We calculate the surface energy, mean nearest-neighbour distance and work function of 10 films that contain iridium with PBE, using VASP, and collect the results in the table below.

| crystal | crystal structure | film | surface energy (J/m²) | mean nearest-neighbour distance (Å) | work function (eV) |
|---|---|---|---|---|---|
| IrMoO5(010) | Amm2 | 3.9 Å | 0.419 | 1.8685 | 5.718 |
| PtIrO4(100) | P-42_1m | 4.6 Å | 1.353 | 1.9535 | 6.441 |
| IrSnO4(100) | Cmmm | 10.0 Å | 1.436 | 1.9988 | 6.513 |
| PtIrSi2(010) | P2_1/m | 7.2 Å | 1.845 | 2.3582 | 4.837 |
| IrSi(001) | Pnma | 9.5 Å | 2.148 | 2.3970 | 4.749 |
| Co3Ir2(001) | Immm | 6.5 Å | 2.689 | 2.4717 | 4.927 |
| Al3NiCuIr(110) | P4mm | 4.2 Å | 1.517 | 2.4959 | 4.765 |
| CoIr(11-20) | R-3m | 6.7 Å | 2.544 | 2.5073 | 4.631 |
| IrRu(11-20) | R-3m | 6.8 Å | 2.920 | 2.5952 | 4.473 |
| IrW(001) | Pmma | 14.6 Å | 2.453 | 2.7232 | 5.088 |

- The surface energy spans from 0.419 J/m² for IrMoO5(010) to 2.920 J/m² for IrRu(11-20).
- In most cases a higher surface energy comes with a larger mean nearest-neighbour distance.
- A comparison of IrSi(001) and Al3NiCuIr(110) runs against this tendency. IrSi(001) has the higher surface energy of the two (2.148 J/m² against 1.517 J/m²), while its mean nearest-neighbour distance (2.3970 Å) is smaller than that of Al3NiCuIr(110) (2.4959 Å).
- The mean surface energy is 1.069 J/m² among the 3 crystals that contain oxygen and 2.302 J/m² among the others.